The table below lists the density, formation energy and band gap of 10 crystals that contain lanthanum, as calculated with PW91 in VASP. It is generally found that PW91 slightly overestimates volumes, which leads to densities that are slightly too low.

```
crystal,structure,density (g/cm³),formation energy (eV/atom),band gap (eV)
LaLuYScO6,R3,5.6,-3.5476,4.1
LaScO3,P3m1,5.4,-3.4377,3.5
LaYAl2O6,P4/mmm,5.9,-3.3575,3.1
LaLu2YO6,P4/mmm,7.5,-3.1594,2.1
LaVO4,I4_1/amd,4.5,-3.1419,2.9
LaYV2O8,I-4m2,4.4,-3.1210,2.9
Ba2LaRuO6,R-3,6.3,-2.4630,0.2
LaPt2Si,R-3m,11.2,-1.0167,0.0
LaAlGe,P4/nmm,5.7,-0.5091,0.0
LaCo2Si,R-3m,6.8,-0.5053,0.0
```

The formation energy is highest for LaCo2Si, at -0.5053 eV/atom, and lowest for LaLuYScO6, at -3.5476 eV/atom. In general, the band gap decreases as the formation energy increases, although the correspondence is not strict.

One departure concerns LaYV2O8 and LaLu2YO6. With a formation energy of -3.1210 eV/atom, LaYV2O8 exceeds LaLu2YO6 (-3.1594 eV/atom), while its band gap, at 2.9 eV, is larger than that of LaLu2YO6, at 2.1 eV. The mean formation energy is -3.1754 eV/atom among the 7 crystals that contain oxygen and -0.6770 eV/atom among those that do not.